Using r2SCAN as implemented in GPAW, we computed the band gap, density and mean nearest-neighbour distance of 17 crystals of space group I4/mmm that contain oxygen, and the table shows them side by side. No calculation is behind the mean atomic mass. The formula of each crystal determines it.

| crystal | band gap (eV) | density (g/cm³) | mean atomic mass (u) | mean nearest-neighbour distance (Å) |
|---|---|---|---|---|
| V2O5 | 0.00 | 2.827 | 26.0 | 1.778 |
| Ta2O5 | 2.13 | 5.574 | 63.1 | 1.907 |
| Sr2CuO4 | 0.00 | 5.494 | 43.3 | 2.088 |
| NaAgO | 1.57 | 4.744 | 49.0 | 2.152 |
| InO | 1.10 | 5.976 | 65.4 | 2.193 |
| P2SeO2 | 0.00 | 4.527 | 34.6 | 2.198 |
| Ba2NbO4 | 0.00 | 6.330 | 61.7 | 2.236 |
| Ba2SnO4 | 3.44 | 6.567 | 65.3 | 2.241 |
| TlO | 0.00 | 9.127 | 110.2 | 2.286 |
| As2SeO2 | 0.00 | 6.073 | 52.2 | 2.291 |
| RbAgO | 1.85 | 4.748 | 69.8 | 2.310 |
| Ba3PtO4 | 2.05 | 7.549 | 83.9 | 2.314 |
| BaCu2O2 | 0.00 | 7.167 | 59.3 | 2.342 |
| Ba3SnO4 | 0.00 | 6.167 | 74.3 | 2.382 |
| In2TeO2 | 0.00 | 7.326 | 77.8 | 2.417 |
| Sb2SeO2 | 0.25 | 6.965 | 70.9 | 2.437 |
| Bi2SeO2 | 0.83 | 9.437 | 105.8 | 2.514 |

Where the density is higher, the mean nearest-neighbour distance is usually larger too. One pair that goes against it is TlO and Ba3SnO4. Although TlO has the higher density, 9.127 g/cm³ compared with 6.167 g/cm³, its mean nearest-neighbour distance of 2.286 Å is smaller than the 2.382 Å of Ba3SnO4.